The table holds calculated density of states near the Fermi level and surface energy of 9 films that contain selenium. Method: PBEsol. Program: GPAW.

| crystal | crystal structure | film | DOS within 0.2 eV of the Fermi level (states/eV per atom) | surface energy (J/m²) |
|---|---|---|---|---|
| InAgSe2(100) | P4/nmm | 3.9 Å | 0.21 | 0.17 |
| NiCuSe2S2(110) | P2/m | 11.6 Å | 0.58 | 0.30 |
| MnSe(001) | rock salt | 5.2 Å | 0.51 | 0.33 |
| PdSe2(100) | Pa-3 | 9.3 Å | 0.41 | 0.35 |
| CuSe2(100) | Pnnm | 9.9 Å | 0.58 | 0.55 |
| PtTeSe(11-20) | P3m1 | 3.9 Å | 0.47 | 0.72 |
| KVSe2(001) | C2/c | 10.4 Å | 0.86 | 0.76 |
| Pt2Te3Se(010) | Cm | 8.0 Å | 0.62 | 0.92 |
| Co2W2SeC(100) | Pmn2_1 | 3.8 Å | 0.90 | 1.44 |

The density of states near the Fermi level is highest for Co2W2SeC(100) (0.90 states/eV per atom) and lowest for InAgSe2(100) (0.21 states/eV per atom). Where the density of states near the Fermi level is higher, the surface energy is mostly higher too. Compare NiCuSe2S2(110) and PtTeSe(11-20). For NiCuSe2S2(110), the density of states near the Fermi level is 0.58 states/eV per atom, for PtTeSe(11-20) it is 0.47 states/eV per atom. So the density of states near the Fermi level of NiCuSe2S2(110) is higher. But the surface energy of NiCuSe2S2(110), 0.30 J/m², is lower than that of PtTeSe(11-20), 0.72 J/m².